Below are mean nearest-neighbour distance, net spin moment per atom and density of 10 crystals of four elements, calculated with PBE using the unnamed code.

```
crystal             mean nearest-neighbour distance (Å)  net moment per atom (μB)  density (g/cm³)
NaVH3O (P-1)                                      1.855                       0.2            2.337
MnGa2FeF10 (C2/m)                                 1.915                       0.6            3.873
FeCuSO (P3m1)                                     2.082                       1.1            4.731
TiMn2MoO6 (R3)                                    1.982                       0.2            5.242
Sr2NiTeO6 (I4/m)                                  2.097                       0.2            5.938
RbBaFe4As4 (Cmmm)                                 2.547                       0.2            6.156
Ba3Ru2SnO9 (Cmmm)                                 2.196                       0.3            7.101
Gd2LuScO6 (P2_1/c)                                2.160                       1.4            7.811
Al3Cu4PtRu4 (Cm)                                  2.429                       0.1            9.555
MnCoNiPt (P4/mmm)                                 2.539                       1.3           12.112
```

Crystals with a larger mean nearest-neighbour distance mostly have a higher density as well. The trend does not hold for RbBaFe4As4 and Gd2LuScO6. Although the mean nearest-neighbour distance of RbBaFe4As4 is larger (2.547 Å versus 2.160 Å), its density is lower (6.156 g/cm³ versus 7.811 g/cm³).